Sheets that contain indium: mean nearest-neighbour distance and band gap

For 9 sheets that contain indium, mean nearest-neighbour distance and band gap were calculated with PBEsol using Quantum ESPRESSO. The results are listed below.

```
crystal	mean nearest-neighbour distance (Å)	band gap (eV)
In2GeTe4	2.886	0.00
GaIn3Te4	2.717	1.45
In4Te2SeS	2.688	0.96
In8Te4SeS3	2.682	0.88
InP	2.659	0.00
InSbS3	2.628	0.95
GaIn3Se4	2.567	1.62
In2O	2.405	0.00
In2Hg2O5	2.258	0.00
```

In this table, band gap and mean nearest-neighbour distance show no clear relation. At the top of the mean nearest-neighbour distance range is In2GeTe4 with 2.886 Å. At the bottom is In2Hg2O5 with 2.258 Å.